### Crystals of three elements: calculated density and volume per atom

For 17 crystals of three elements, the density and volume per atom given below were computed with Quantum ESPRESSO at the rev-vdW-DF2 level.

| crystal | structure | density (g/cm³) | volume per atom (Å³) |
|---|---|---|---|
| Ta4PI | P4mm | 12.39 | 19.689 |
| TaMoTe4 | P-6m2 | 8.28 | 26.308 |
| SnPbO2 | P2_1/m | 7.75 | 19.164 |
| Cd2Bi2Se5 | P-3m1 | 7.26 | 26.382 |
| Ga2GeTe4 | R-3m | 6.34 | 27.038 |
| GeSnTe4 | Cmc2_1 | 6.26 | 31.022 |
| MoSnSe4 | P2/m | 6.23 | 23.584 |
| MoSeS | P3m1 | 6.04 | 18.959 |
| NbWS4 | Pmma | 6.00 | 18.686 |
| CdPbI4 | P2/m | 5.78 | 39.624 |
| GeSnSe2 | P4/nmm | 5.57 | 26.044 |
| CdSnS2 | P4mm | 5.06 | 24.241 |
| Ge2SeS | Amm2 | 4.94 | 21.527 |
| Cu2PBr | P-6m2 | 4.82 | 20.491 |
| SrSnBr4 | P4/nmm | 4.64 | 31.340 |
| B3SbN2 | R32 | 3.44 | 14.675 |
| AlB3N4 | P-6m2 | 2.23 | 10.764 |

Of all entries, Ta4PI shows the highest density, 12.39 g/cm³, whereas the density of AlB3N4, 2.23 g/cm³, is the lowest. For the crystals listed, the volume per atom shows no evident dependence on the density. The relation used here is that density is the mean atomic mass over the volume per atom, with masses in u and volumes in Å³. The resulting value is multiplied by 1.6605 to express it in g/cm³.